For 8 films that contain silicon we give the ionisation energy and band gap. All values were computed with PBE0@PBE using GPAW. Before these calculations, the structures were relaxed with r2SCAN.

| crystal | crystal structure | film | ionisation energy (eV) | band gap (eV) |
|---|---|---|---|---|
| SiGeO4(100) | P2_1 | 4.3 Å | 10.1 | 7.0 |
| Li2SiO3(110) | Cmc2_1 | 14.0 Å | 7.4 | 6.6 |
| SnSiO4(010) | P2_12_12 | 4.9 Å | 9.7 | 5.6 |
| SiO2(100) | P4_12_12 | 10.1 Å | 8.5 | 5.1 |
| SiGe(100) | Ama2 | 3.9 Å, H-capped | 5.7 | 3.5 |
| Si5Ge(100) | Imm2 | 5.8 Å, H-capped | 5.5 | 2.9 |
| Si2Sn(100) | I-4m2 | 8.2 Å, H-capped | 5.1 | 2.1 |
| ZrSiC2(10-10) | P6_3mc | 14.2 Å | 3.8 | 1.3 |

The band gap ranges from 1.3 eV for ZrSiC2(10-10) to 7.0 eV for SiGeO4(100). There is a general tendency for the ionisation energy to increase with the band gap. Compare Li2SiO3(110) with SnSiO4(010): the band gap is 6.6 eV and 5.6 eV respectively, so Li2SiO3(110) has the larger band gap, yet its ionisation energy is lower (7.4 eV against 9.7 eV). Splitting the table, the 4 crystals that contain oxygen average 6.1 eV in band gap, while the others average 2.5 eV.